### Effective electron mass, minimum direct gap and mean nearest-neighbour distance across crystals that contain germanium

Below are effective electron mass, minimum direct gap and mean nearest-neighbour distance of 11 crystals that contain germanium, calculated with PBEsol using VASP.

```
crystal	structure	electron mass (mₑ)	minimum direct gap (eV)	mean nearest-neighbour distance (Å)
WGePbO6	P2	1.39	3.675	1.7960
Zr2GeO6	C222	0.68	4.708	1.8362
Ti3GeO8	Pmmm	0.61	1.386	1.9281
SiGeO4	C2/c	0.51	4.115	1.6543
HfSiGeSnO8	Pmmm	0.31	1.409	1.9245
ZrGe3O8	C2/m	0.31	1.932	1.9137
Mg3CdSi2Ge2N8	P1	0.29	2.808	1.8642
Na2MgGeO4	Pmm2	0.26	0.341	2.0225
HfGeO4	P-4m2	0.25	1.151	1.9413
GePbSeS	Pmc2_1	0.22	0.905	2.5324
MgGe2SeS2	I4/mmm	0.14	0.416	2.6765
```

At 4.708 eV, the minimum direct gap of Zr2GeO6 is the largest here. The minimum direct gap of Na2MgGeO4, 0.341 eV, is the smallest. Crystals with a larger minimum direct gap mostly have a smaller mean nearest-neighbour distance. An exception: Zr2GeO6 has a larger minimum direct gap than WGePbO6 (4.708 eV, 3.675 eV), and still its mean nearest-neighbour distance is larger (1.8362 Å, 1.7960 Å).